### Debye temperature, Poisson's ratio, formation energy and shear modulus across crystals of space group Cmmm

The table below lists the Debye temperature, Poisson's ratio, formation energy and shear modulus of 15 crystals of space group Cmmm, all calculated with PET-MAD-S 1.6 in UPET.

| crystal | elastic Debye temperature (K) | Poisson's ratio | formation energy (eV/atom) | shear modulus (GPa) |
|---|---|---|---|---|
| WMo | 364.0 | 0.28 | 0.00 | 111.3 |
| Al7Ag | 432.5 | 0.30 | 0.00 | 41.3 |
| Mo4C3 | 609.0 | 0.29 | −0.04 | 150.2 |
| V5Al | 440.9 | 0.33 | −0.12 | 56.8 |
| V5Si | 466.3 | 0.34 | −0.27 | 64.6 |
| GaIn3Te4 | 178.1 | 0.30 | −0.36 | 17.9 |
| WMoSi4 | 641.8 | 0.16 | −0.39 | 176.3 |
| Cd6Te5Se | 212.0 | 0.28 | −0.45 | 26.1 |
| V4C3 | 786.9 | 0.23 | −0.66 | 151.1 |
| YAg2Te2F | 205.6 | 0.31 | −1.32 | 20.6 |
| YSc4GaN6 | 766.4 | 0.20 | −1.76 | 140.2 |
| Rb2YTe2F | 180.3 | 0.33 | −1.85 | 13.4 |
| Hf3TiN4 | 501.6 | 0.25 | −1.92 | 136.8 |
| Cd2SnF6 | 299.0 | 0.37 | −2.44 | 27.8 |
| YSc2F9 | 466.6 | 0.32 | −4.31 | 36.3 |

The highest shear modulus belongs to WMoSi4 (176.3 GPa), the lowest to Rb2YTe2F (13.4 GPa). Crystals with a higher Debye temperature mostly have a higher shear modulus as well, though not in every case. Compare YSc2F9 and WMo: YSc2F9 has a Debye temperature of 466.6 K and WMo one of 364.0 K, so YSc2F9 has the higher Debye temperature. Its shear modulus is lower, though: 36.3 GPa for YSc2F9, 111.3 GPa for WMo. For the 3 crystals that contain molybdenum, the shear modulus averages 145.9 GPa. The others average 61.1 GPa.